Table of electron affinity, ionisation energy and minimum direct gap, calculated with HSE06 in VASP, covering 8 films with (11-20) faces. Before these runs the structures were relaxed with a different method, r2SCAN.

| crystal | crystal structure | film | electron affinity (eV) | ionisation energy (eV) | minimum direct gap (eV) |
|---|---|---|---|---|---|
| MgZn2Se3(11-20) | P3m1 | 4.1 Å | 3.0 | 6.55 | 3.5 |
| Al2PN(11-20) | R3m | 8.7 Å | 3.9 | 5.44 | 1.8 |
| AlGa2SbAs2(11-20) | P3m1 | 4.1 Å | 3.5 | 5.66 | 2.3 |
| Al2In2P3N(11-20) | P3m1 | 7.7 Å | 3.9 | 5.85 | 1.9 |
| HgCdTe2(11-20) | R3m | 4.7 Å | 3.4 | 5.66 | 2.3 |
| GaInAs2(11-20) | P3m1 | 8.3 Å | 3.6 | 5.50 | 1.9 |
| In2SbAs(11-20) | P3m1 | 6.7 Å | 4.1 | 5.38 | 1.7 |
| LaSeF(11-20) | P6_3/mmc | 6.3 Å | 2.3 | 5.15 | 2.8 |

In2SbAs(11-20) has the largest electron affinity, at 4.1 eV. LaSeF(11-20) has the smallest, at 2.3 eV. Where the electron affinity is larger, the minimum direct gap tends to be smaller.

The trend fails for MgZn2Se3(11-20) and LaSeF(11-20). Although the electron affinity of MgZn2Se3(11-20) is larger (3.0 eV, against 2.3 eV), its minimum direct gap is larger, at 3.5 eV against 2.8 eV. Taking only the 3 crystals that contain indium gives a mean electron affinity of 3.9 eV. All other entries give 3.2 eV.